**Computed density of states near the Fermi level, band gap and surface energy of films that contain lithium**

This table holds density of states near the Fermi level, band gap and surface energy of 15 films that contain lithium. None of it is measured. I calculated everything with PBE in the unnamed code.

| crystal | crystal structure | film | DOS within 0.2 eV of the Fermi level (states/eV per atom) | band gap (eV) | surface energy (J/m²) |
|---|---|---|---|---|---|
| Li2AuP(0001) | P6_3/mmc | 11.7 Å | 0.082 | 0.0 | 0.394 |
| Li2Mg(100) | Cmcm | 12.2 Å | 0.620 | 0.0 | 0.602 |
| Li2PtSb(110) | F-43m | 18.0 Å | 0.325 | 0.0 | 0.609 |
| LiSiGe(11-20) | R3m | 7.7 Å | 0.221 | 0.0 | 0.658 |
| LiAl(110) | Fd-3m | 11.2 Å | 0.242 | 0.0 | 0.737 |
| Li2CrO3(010) | Cc | 12.7 Å | 0.357 | 0.0 | 0.748 |
| LiAl3(111) | Cu3Au type | 14.0 Å | 0.401 | 0.0 | 0.787 |
| Li2MgZnAg4(10-10) | R-3m | 3.9 Å | 0.344 | 0.0 | 0.804 |
| Li5Al4(11-20) | P-3m1 | 8.9 Å | 0.338 | 0.0 | 0.843 |
| LiTiO2(100) | I4_1/amd | 6.1 Å | 0.243 | 0.0 | 0.885 |
| Li2Ga4PtRh(10-10) | R-3m | 5.0 Å | 0.432 | 0.0 | 0.922 |
| LiNi2Sn(110) | Heusler | 8.5 Å | 0.564 | 0.0 | 0.973 |
| Li4GaNi5(110) | P4/m | 13.2 Å | 0.638 | 0.0 | 1.224 |
| LiZrTa(10-10) | P6_3/mmc | 4.1 Å | 1.231 | 0.0 | 1.287 |
| LiZrNbCu(010) | Pmm2 | 19.5 Å | 0.912 | 0.0 | 1.345 |

Where the surface energy is higher, the density of states near the Fermi level is mostly higher as well. Compare LiTiO2(100) and Li2Mg(100). The surface energy of LiTiO2(100) is higher (0.885 J/m² against 0.602 J/m²), but its density of states near the Fermi level, 0.243 states/eV per atom, is lower than that of Li2Mg(100), 0.620 states/eV per atom. The surface energy is highest for LiZrNbCu(010), with 1.345 J/m², and lowest for Li2AuP(0001), with 0.394 J/m².